# Band gaps computed for crystals of space group P3m1 that contain selenium

The table lists the band gaps of 9 crystals of space group P3m1 that contain selenium, calculated with optB86b-vdW in VASP 6.6.1. These calculations start from structures relaxed with PBE+D3(BJ). Unlike the other columns, the mean atomic mass is fixed by the formula alone.

| crystal | band gap (eV) | mean atomic mass (u) |
|---|---|---|
| WMoSe3S | 0.7 | 91.5 |
| W4Se5S3 | 0.7 | 102.2 |
| Ga4Se3S | 0.8 | 68.5 |
| In4Se3S | 0.3 | 91.0 |
| Al4Se3S | 1.2 | 47.1 |
| GaInSe2 | 0.3 | 85.6 |
| Pt2TeSeS2 | 0.0 | 110.1 |
| Hf2TeSe2S | 0.0 | 112.4 |
| ZrSnSeS3 | 0.5 | 64.2 |

Down the group, the band gap falls without a break: Al4Se3S 1.2 eV, Ga4Se3S 0.8 eV, In4Se3S 0.3 eV. The band gap and the mean atomic mass tend to move in opposite directions: a larger band gap usually comes with a lower mean atomic mass. W4Se5S3 and GaInSe2 run counter to this tendency. The band gap of W4Se5S3 (0.7 eV) exceeds that of GaInSe2 (0.3 eV), whereas the mean atomic mass of W4Se5S3 (102.2 u) is higher than that of GaInSe2 (85.6 u).